# Results for crystals that contain zirconium: minimum direct gaps

For 13 crystals that contain zirconium, the minimum direct gaps were calculated with rev-vdW-DF2 using Quantum ESPRESSO, and the table gives the results. The mean atomic mass comes from the chemical formula, not from the calculations.

| crystal | structure | mean atomic mass (u) | minimum direct gap (eV) |
|---|---|---|---|
| ZrO2 | R-3m | 41.07 | 4.0 |
| ZrSn2Se3S3 | Cm | 73.53 | 0.5 |
| ZrGeO3 | I4/m | 42.37 | 2.0 |
| ZrSnS4 | P-3m1 | 56.36 | 1.5 |
| Zr3Se5S | P3m1 | 77.84 | 0.9 |
| ZrPtS4 | P-3m1 | 69.09 | 1.0 |
| ZrSn4Se2S8 | P3m1 | 65.37 | 1.0 |
| ZrHf2S6 | P-3m1 | 71.17 | 1.5 |
| ZrSnS4 | P3m1 | 56.36 | 1.5 |
| Zr3HfS8 | C2/m | 59.05 | 0.8 |
| ZrPbS4 | P3m1 | 71.11 | 0.6 |
| ZrPtSe3S | Pm | 92.55 | 0.6 |
| ZrWO5 | Pmc2_1 | 50.72 | 1.1 |

Of all entries, ZrO2 reaches the largest minimum direct gap (4.0 eV) and ZrSn2Se3S3 the smallest (0.5 eV). As the mean atomic mass increases, the minimum direct gap mostly decreases. ZrHf2S6 and Zr3HfS8 run against this tendency: ZrHf2S6 has the higher mean atomic mass (71.17 u against 59.05 u), yet its minimum direct gap is larger, 1.5 eV against 0.8 eV. The 10 crystals that contain sulfur have a mean minimum direct gap of 1.0 eV, the others one of 2.4 eV.